Listed below are 8 titanium vacancies, each with its density of states near the Fermi level, outward shift of the neighbours and maximum shift of a host atom, all calculated with PBEsol as implemented in Quantum ESPRESSO.

| crystal | crystal structure | defect | DOS within 0.4 eV of the Fermi level (states/eV per atom) | mean outward shift of neighbours (Å) | max. shift of a host atom (Å) |
|---|---|---|---|---|---|
| Ti5C2N3 | R-3m | Ti vacancy (site 2 of 3), cell of 39 atoms | 0.3 | 0.072 | 0.1 |
| Ti3Al8Mo | Imm2 | Ti vacancy (site 1 of 3), cell of 23 atoms | 0.5 | -0.019 | 0.1 |
| Ti4CN3 | P4/mmm | Ti vacancy (next to 4 C and 2 N), cell of 31 atoms | 0.3 | 0.043 | 0.1 |
| Ti5Si3 | P6_3/mcm | Ti vacancy (8-fold site), cell of 31 atoms | 0.7 | -0.068 | 0.1 |
| Ti2CN | P4/mmm | Ti vacancy (next to 4 C and 2 N), +1% biaxial strain in the (001) plane, cell of 31 atoms | 0.3 | 0.057 | 0.1 |
| Ti2N | P4_2/mnm | Ti vacancy, cell of 23 atoms | 0.6 | 0.020 | 0.1 |
| TiMoN2 | P-3m1 | Ti vacancy, cell of 35 atoms | 0.4 | 0.088 | 0.1 |
| TiNiSi2 | P4/mmm | Ti vacancy, cell of 31 atoms | 0.5 | -0.117 | 0.1 |

- At the extremes of the table are the Ti vacancy in TiMoN2, whose outward shift of the neighbours of 0.088 Å is the largest outward shift of the neighbours listed, and the Ti vacancy in TiNiSi2, whose outward shift of the neighbours of -0.117 Å is the smallest outward shift of the neighbours.
- Crystals with a higher density of states near the Fermi level tend, on the whole, to have a smaller outward shift of the neighbours.
- The Ti vacancy in TiMoN2 departs from this tendency. Its density of states near the Fermi level is higher than that of the Ti vacancy in Ti4CN3 (0.4 states/eV per atom against 0.3 states/eV per atom), yet its outward shift of the neighbours is larger (0.088 Å against 0.043 Å).